This table reports calculated density of states near the Fermi level and work function for 11 films that contain lanthanum. All values come from r2SCAN calculations performed in the unnamed code. All structures were first relaxed using PBEsol, and the present calculations were performed on these relaxed structures.

```
crystal           crystal structure    film  DOS within 0.2 eV of the Fermi level (states/eV per atom)  work function (eV)
La2InNi2(100)                P4/mbm  11.3 Å                                                       0.74                2.58
La3Sc(100)                     Imm2   9.0 Å                                                       1.56                2.83
La2Co3(110)                    Cmce   8.5 Å                                                       0.83                3.01
La2Al2GaAs(010)                Imm2   8.7 Å                                                       0.54                3.19
LaIrP(110)                   I4_1md   5.8 Å                                                       0.42                3.20
LaTiGe2(001)                   Cmcm   6.2 Å                                                       1.12                3.44
LaBi2(110)                     Cmce   9.2 Å                                                       0.79                3.49
LaYAl6(11-20)                 P-6m2  12.9 Å                                                       0.43                3.65
LaPt2SiGe(010)                 Pmm2  10.8 Å                                                       0.40                4.05
LaAgSb2(100)                 P4/nmm   6.6 Å                                                       0.52                4.16
La2Co2Se2O3(100)             I4/mmm   4.0 Å                                                       0.40                4.58
```

On the whole, a larger work function is accompanied by a lower density of states near the Fermi level. One departure from the trend concerns LaTiGe2(001) and La2InNi2(100). With 3.44 eV against 2.58 eV, LaTiGe2(001) has the larger work function, but its density of states near the Fermi level (1.12 states/eV per atom) is higher than that of La2InNi2(100) (0.74 states/eV per atom).